# Maximum atomic spin moment and formation energy of crystals of four elements from calculation

We calculated the maximum atomic spin moment and formation energy of 6 crystals of four elements with PBE+U, using VASP 6.6.1, and collect the results in the table below. The column for the mean atomic mass contains values derived from the chemical formulae, not from the calculations.

| crystal | structure | max. spin moment of an atom (μB) | mean atomic mass (u) | formation energy (eV/atom) |
|---|---|---|---|---|
| Gd2Al15Ga3Pd6 | R32 | 6.94 | 60.3 | -0.602 |
| Ba3MnRe2O9 | P6_3/mmc | 4.56 | 65.6 | -2.592 |
| Mg2GaFeO5 | Ima2 | 4.23 | 28.2 | -2.378 |
| RbTl2CoO3 | Pmmn | 2.84 | 85.9 | -1.145 |
| BaTa2V2O9 | Cmc2_1 | 1.93 | 53.2 | -3.010 |
| SrV2B2O7 | R32 | 1.87 | 26.9 | -2.795 |

The maximum atomic spin moment ranges from 1.87 μB for SrV2B2O7 to 6.94 μB for Gd2Al15Ga3Pd6. A larger maximum atomic spin moment is, for most of the crystals, accompanied by a higher formation energy. This trend is not without exceptions. Ba3MnRe2O9 has a larger maximum atomic spin moment than RbTl2CoO3 (4.56 μB against 2.84 μB), yet its formation energy is lower (-2.592 eV/atom against -1.145 eV/atom).